Calculations with PBEsol in VASP gave the density and formation energy of 17 crystals of space group Pmmm, which are listed in the table.

| crystal | density (g/cm³) | formation energy (eV/atom) |
|---|---|---|
| HfTaSi2 | 10.682 | -0.406 |
| CoAg3 | 10.454 | 0.314 |
| Mn2Zn4FePt | 9.879 | -0.079 |
| ZrTaSi2 | 8.293 | -0.434 |
| TiCoCu2 | 8.150 | -0.040 |
| Hf3Al5 | 7.903 | -0.404 |
| HfTi3Ge4 | 7.825 | -0.531 |
| HfSiO4 | 7.244 | -2.956 |
| WMoO5 | 6.505 | -2.090 |
| ZrHfTi2Si4 | 6.310 | -0.573 |
| BaMgZrHfO6 | 6.289 | -3.045 |
| HfTiV2O8 | 5.968 | -2.845 |
| SrMgHfTiO6 | 5.803 | -3.008 |
| HfTi2SiO8 | 5.758 | -3.052 |
| Cs2SnPbI4Br2 | 4.660 | -1.209 |
| Cs2CdPbBr3Cl3 | 4.516 | -1.457 |
| MgSnS2 | 4.129 | -0.904 |

Of all entries, HfTaSi2 had the highest density, at 10.682 g/cm³, and MgSnS2 the lowest, at 4.129 g/cm³. A higher density tended to go with a higher formation energy in this table.

An example that did not follow was BaMgZrHfO6 against MgSnS2. The density was 6.289 g/cm³ for BaMgZrHfO6 and 4.129 g/cm³ for MgSnS2, yet the formation energy of BaMgZrHfO6 (-3.045 eV/atom) was lower than that of MgSnS2 (-0.904 eV/atom). Another exception was found for HfSiO4, which had a higher density than Cs2SnPbI4Br2 (7.244 g/cm³ and 4.660 g/cm³) but a formation energy that was lower (-2.956 eV/atom and -1.209 eV/atom). A close match in density (6.310 g/cm³ for ZrHfTi2Si4, 6.289 g/cm³ for BaMgZrHfO6) did not carry over to the formation energy, which was -0.573 eV/atom and -3.045 eV/atom respectively. Averaged over the 3 crystals that contain magnesium, the density was 5.407 g/cm³. For the remaining crystals the mean was 7.439 g/cm³.